### Crystals of the Cu3Au type: calculated volume per atom, longitudinal speed of sound, Young's modulus and Poisson's ratio

This table covers 13 crystals of the Cu3Au type. The columns give volume per atom, longitudinal speed of sound, Young's modulus and Poisson's ratio, calculated with MACE-MPA-0 using MACE.

```
crystal	volume per atom (Å³)	longitudinal speed of sound (km/s)	Young's modulus (GPa)	Poisson's ratio
Au3Pt	17.4	3.28	89	0.406
Al3Cu	15.0	5.49	62	0.387
PdPt3	15.5	4.06	159	0.383
CoAg3	16.5	3.91	95	0.341
Ni3Tc	12.0	5.53	189	0.341
Ti3Zn	16.2	5.31	100	0.337
LiCd3	20.6	2.86	40	0.315
Mg3Al	21.0	6.20	57	0.298
TiNi3	11.8	6.46	250	0.293
Co3Cu	11.2	5.83	230	0.293
NiIr3	13.8	5.42	427	0.292
NbCd3	19.5	4.36	136	0.279
Ac3La	43.3	2.60	47	0.220
```

The largest volume per atom belongs to Ac3La. The smallest belongs to Co3Cu. Crystals with a larger volume per atom mostly have a lower Young's modulus. One exception involves NbCd3 and Al3Cu. Of the two, NbCd3 has the larger volume per atom, 19.5 Å³ to 15.0 Å³. Its Young's modulus, at 136 GPa, is higher than the 62 GPa of Al3Cu.